Point defects in crystals that contain barium: gap between filled and empty levels and maximum atomic spin moment

These are calculated values, not measured ones: gap between filled and empty levels and maximum atomic spin moment for 11 point defects in crystals that contain barium, computed with HSE06 using VASP. The crystal structures were relaxed with PBE beforehand, and these calculations use those geometries.

<table>
<tr><th>crystal</th><th>crystal structure</th><th>defect</th><th>gap between filled and empty levels (eV)</th><th>max. spin moment of an atom (μB)</th></tr>
<tr><td>KBa4Sb3O</td><td>Fmmm</td><td>La-doped, cell of 36 atoms</td><td>0.00</td><td>0.1</td></tr>
<tr><td>Ba2SrTi3O9</td><td>Pmm2</td><td>Ba vacancy, cell of 29 atoms</td><td>0.24</td><td>0.4</td></tr>
<tr><td>BaTiO3</td><td>Amm2</td><td>Fe-doped, cell of 30 atoms</td><td>1.63</td><td>3.5</td></tr>
<tr><td>Ba4In2Te2S5</td><td>P4/mbm</td><td>In vacancy, cell of 25 atoms</td><td>0.68</td><td>0.4</td></tr>
<tr><td>BaTe</td><td>rock salt</td><td>Ba vacancy, cell of 31 atoms</td><td>0.00</td><td>0.1</td></tr>
<tr><td>Ba2ZrTiO6</td><td>Fm-3m</td><td>8.33% N</td><td>0.91</td><td>0.5</td></tr>
<tr><td>Ba2TeO</td><td>C2/m</td><td>O vacancy, +0.75% biaxial strain in the (11-20) plane, cell of 35 atoms</td><td>0.08</td><td>0.0</td></tr>
<tr><td>BaO2</td><td>I4/mmm</td><td>25% Cl</td><td>0.09</td><td>0.7</td></tr>
<tr><td>BaSrTi2O6</td><td>Cm</td><td>16.7% N</td><td>0.00</td><td>0.6</td></tr>
<tr><td>BaZrO3</td><td>P4/mmm</td><td>Ba vacancy, +1.5% biaxial strain in the (001) plane, cell of 29 atoms</td><td>0.00</td><td>0.3</td></tr>
<tr><td>Ba3HfTi2O9</td><td>Pmm2</td><td>V-doped, cell of 30 atoms</td><td>2.64</td><td>1.0</td></tr>
</table>

There is a tendency for the gap between filled and empty levels to be larger where the maximum atomic spin moment is larger. Compare BaSrTi2O6 with 16.7% N with the Ba vacancy in Ba2SrTi3O9: at 0.6 μB against 0.4 μB, the maximum atomic spin moment of BaSrTi2O6 with 16.7% N is larger, while its gap between filled and empty levels of 0.00 eV is smaller than the 0.24 eV of the Ba vacancy in Ba2SrTi3O9. Fe-doped BaTiO3 has the largest maximum atomic spin moment in the table at 3.5 μB, and the O vacancy in Ba2TeO the smallest maximum atomic spin moment at 0.0 μB. Of these crystals, 5 contain titanium. Their mean maximum atomic spin moment is 1.2 μB, while the others have a mean of 0.3 μB.